### Results for films with (11-20) faces: electron affinity and band gap

Calculations with PBE, carried out in GPAW 26.7.0, provide the electron affinity and band gap of the 13 films with (11-20) faces listed below.

| crystal | crystal structure | film | electron affinity (eV) | band gap (eV) |
|---|---|---|---|---|
| SnC(11-20) | wurtzite | 3.6 Å, H-capped | 1.80 | 3.65 |
| CsRbI2(11-20) | R-3m | 8.1 Å | 1.83 | 3.19 |
| ZnS(11-20) | P6_3mc | 5.8 Å | 3.57 | 2.62 |
| ZnBeSe2(11-20) | P3m1 | 5.8 Å | 3.59 | 2.41 |
| MgZn3Se2S2(11-20) | P3m1 | 10.0 Å | 3.70 | 2.17 |
| MgZnO2(11-20) | P3m1 | 8.2 Å | 3.66 | 2.10 |
| GeSn(11-20) | R-3m | 4.4 Å, H-capped | 3.62 | 1.38 |
| LiInTe2(11-20) | P3m1 | 9.2 Å | 4.37 | 1.10 |
| Si3SnC4(11-20) | P3m1 | 6.4 Å | 4.48 | 0.75 |
| MgGeN2(11-20) | P3m1 | 9.7 Å | 4.15 | 0.71 |
| BaCd2TeC(11-20) | P3m1 | 4.4 Å | 2.72 | 0.69 |
| Ga2SbAs(11-20) | P3m1 | 6.3 Å | 4.47 | 0.54 |
| GeSn2C(11-20) | R3m | 4.0 Å | 4.00 | 0.50 |

The data indicate that band gap and electron affinity tend to move in opposite directions. A larger band gap is mostly accompanied by a smaller electron affinity. The tendency is not followed by MgZn3Se2S2(11-20) and BaCd2TeC(11-20). Here MgZn3Se2S2(11-20) has the larger band gap, 2.17 eV compared with 0.69 eV, while its electron affinity of 3.70 eV is larger than the value of 2.72 eV for BaCd2TeC(11-20). The largest electron affinity in the table belongs to Si3SnC4(11-20) (4.48 eV). The smallest belongs to SnC(11-20) (1.80 eV).